### Calculated elastic constant C44, elastic constant C13 and formation energy for crystals that contain lead

Calculated elastic constant C44, elastic constant C13 and formation energy of 17 crystals that contain lead. Method PET-OMAD-S, program UPET.

```
crystal	C44 (GPa)	C13 (GPa)	formation energy (eV/atom)
HgPb2TeS2 (P3m1)	11.27	6.5	-0.2747
Pb2SeS (P3m1)	12.66	7.0	-0.4062
Cs2SnPbBrCl5 (P4/mmm)	4.72	8.0	-1.4858
SnPb4Se5 (I4/mmm)	9.76	10.0	-0.5110
SiSn3Pb6 (R3m)	11.38	24.6	0.2470
SiPb3S8 (R-3m)	16.95	25.5	-0.1450
Y6AlPbC2 (P4/mmm)	62.68	27.8	-0.5709
Y6GaPbB2 (P4/mmm)	41.00	28.2	-0.3597
Ge2PbC (P-6m2)	28.46	30.9	0.6645
Si3Ge4Pb (P3m1)	26.85	32.2	0.1649
Li4Au2GePb (R3m)	20.24	33.7	-0.4496
Ge6SnPb5 (P-4m2)	19.83	35.7	0.2323
CaPb3Se2S2 (R-3m)	42.55	41.3	-0.9066
CdSnPbSe3 (P3m1)	30.35	43.1	-0.4813
Cd3Pb3B2C2 (P-6m2)	22.49	52.0	1.1897
CdPbS2 (R-3m)	30.75	52.8	-0.5448
PtRhPb4 (I422)	18.21	62.5	-0.1001
```

Of all entries, Cd3Pb3B2C2 has the highest formation energy and Cs2SnPbBrCl5 the lowest formation energy, with 1.1897 eV/atom and -1.4858 eV/atom. In this table, elastic constant C13 does not follow formation energy in any clear way. 3 crystals contain carbon. Their mean formation energy is 0.4278 eV/atom, that of the others -0.3586 eV/atom.